# Calculated maximum atomic spin moments of crystals that contain aluminium

For 11 crystals that contain aluminium, the table gives the maximum atomic spin moments as calculated with r2SCAN in GPAW. The mean atomic mass is not a result of the calculations but follows directly from the formula.

```
crystal     structure  max. spin moment of an atom (μB)  mean atomic mass (u)
Mn2AlB2          Cmmm                             0.526                 31.70
Mn3AlC          Pm-3m                             3.155                 40.76
AlNiCu3            Cm                             0.463                 55.26
MnAlCu2       Heusler                             3.733                 52.25
Al2CuO4          Imma                             0.683                 25.93
Al5CoNi3Cu       P4mm                             0.788                 43.35
AlInFe2Co4     P4/nmm                             3.000                 61.15
AlFe2BiO6          R3                             3.946                 44.36
AlCoNiCu        F-43m                             1.643                 52.04
Al2Co5Cu3          Pm                             2.008                 53.93
AlCo2Si          P2_1                             0.641                 43.23
```

Knowing the mean atomic mass of a crystal here says little about its maximum atomic spin moment. Of the crystals in the table, AlFe2BiO6 has the largest maximum atomic spin moment, 3.946 μB, and AlNiCu3 the smallest maximum atomic spin moment, 0.463 μB.